Here we have 9 crystals of space group P312 that contain oxygen. For each one, the minimum direct gap, lattice parameter a and effective electron mass were calculated with r2SCAN in the unnamed plane-wave code.

| crystal | minimum direct gap (eV) | a (Å) | electron mass (mₑ) |
|---|---|---|---|
| Si3GeO8 | 5.44 | 5.05 | 0.68 |
| GaBiTeO6 | 3.00 | 5.16 | 0.50 |
| CaBiAsO6 | 2.41 | 5.20 | 0.45 |
| SrPtTeO6 | 2.82 | 5.23 | 2.55 |
| BaBiAsO6 | 2.30 | 5.28 | 0.50 |
| SrMoTeO6 | 1.39 | 5.40 | 2.11 |
| SrBiSbO6 | 2.48 | 5.43 | 0.47 |
| GeSn3O8 | 2.85 | 5.53 | 0.47 |
| Hf3GeO8 | 5.14 | 6.04 | 0.68 |

In the table, Hf3GeO8 has the largest lattice parameter a. That value is 6.04 Å. At the other end sits Si3GeO8, with 5.05 Å. The minimum direct gap and the lattice parameter a do not track each other here. Knowing one tells you little about the other. Group the crystals. The 3 that contain germanium have a mean lattice parameter a of 5.54 Å. The remaining ones have a mean of 5.28 Å.